## Computed minimum optical phonon frequency, bulk modulus, maximum zone-centre phonon frequency without LO shift and mean nearest-neighbour distance for crystals that contain niobium

Calculated with r2SCAN in the unnamed code, the minimum optical phonon frequency, bulk modulus, maximum zone-centre phonon frequency without LO shift and mean nearest-neighbour distance of 11 crystals that contain niobium are summarized in the following table.

```
crystal           structure  min. optical phonon at Γ (cm⁻¹)  bulk modulus (GPa)  max. phonon at Γ, no LO shift (cm⁻¹)  mean nearest-neighbour distance (Å)
HfNb3C2N2             P-6m2                            95.75               301.2                                   706                                2.220
Nb3Al5               P4/mmm                           131.49               142.6                                   335                                2.800
TaNbSb2                Imm2                           102.23               138.6                                   228                                2.791
NbN                 WC type                           519.34               331.6                                   534                                2.231
CaNbO3     cubic perovskite                           -86.30               193.6                                   655                                2.164
TaNb2WC4             P4/mmm                           117.06               335.6                                   605                                2.222
Nb3W                 P4/mmm                           107.64               203.0                                   237                                2.825
HfTaNb2C4             I-4m2                           143.01               302.3                                   650                                2.244
TiNbRhMo              F-43m                           193.63               215.9                                   241                                2.730
NaNbO3                  R3c                           100.73               118.8                                   917                                1.987
Nb4Ru2CN              P-3m1                            43.00               255.1                                   629                                2.315
```

With few exceptions, the maximum zone-centre phonon frequency without LO shift is lower where the mean nearest-neighbour distance is larger. One departure from this trend involves HfTaNb2C4 and TaNb2WC4: although the mean nearest-neighbour distance of HfTaNb2C4 is larger (2.244 Å versus 2.222 Å), its maximum zone-centre phonon frequency without LO shift, 650 cm⁻¹, is higher than that of TaNb2WC4, 605 cm⁻¹. Nb3W shows the largest mean nearest-neighbour distance in the set, 2.825 Å, and NaNbO3 the smallest, 1.987 Å.

Imaginary frequencies appear in the table as negative values. Their presence shows that the structure is dynamically unstable in the form considered. Calculations of this kind do not show whether all of these crystals can be made, and some of them exist only on paper.